Here you will find calculated values of the change in volume per atom, maximum atomic spin moment and maximum gap near the Fermi level for 11 point defects in crystals that contain potassium. The calculations were done with PBE in VASP 6.6.1.

| crystal | crystal structure | defect | change in volume (%) | max. spin moment of an atom (μB) | max. gap near the Fermi level (eV) |
|---|---|---|---|---|---|
| K2MnTe2 | Ibam | 12.5% Sb | -0.230 | 4.19 | 0.4 |
| K2PdCl6 | Fm-3m | 4.17% S | -0.218 | 0.51 | 0.5 |
| KFeS2 | C2/c | Se-doped, cell of 32 atoms | 0.970 | 2.77 | 0.6 |
| K2BiSbO6 | R3 | Ru-doped, cell of 40 atoms | -0.292 | 0.63 | 0.7 |
| KAuCl4 | P2_1/c | Pt-doped, cell of 24 atoms | -0.266 | 0.48 | 1.0 |
| K3SbSe4 | R3c | Si-doped, cell of 32 atoms | -0.957 | 0.19 | 1.3 |
| KYS2 | R-3m | 12.5% As | 2.078 | 0.28 | 1.5 |
| K2NaCl3 | P-3m1 | Cd-doped, cell of 24 atoms | 1.905 | 0.35 | 2.8 |
| KNaCl2 | P4/mmm | Te-doped, cell of 32 atoms | 3.156 | 0.44 | 2.9 |
| KI | rock salt | Se-doped, cell of 32 atoms | -0.822 | 0.48 | 3.2 |
| KNaGeF6 | F-43m | 4.17% O | 0.496 | 0.73 | 3.6 |

In this table, the maximum gap near the Fermi level and the change in volume per atom show no clear relation to each other. The mean change in volume per atom is 1.852 % for the 3 crystals that contain sodium and 0.033 % for all the others. Te-doped KNaCl2 has the largest change in volume per atom in this set, 3.156 %, while Si-doped K3SbSe4 has the smallest, -0.957 %.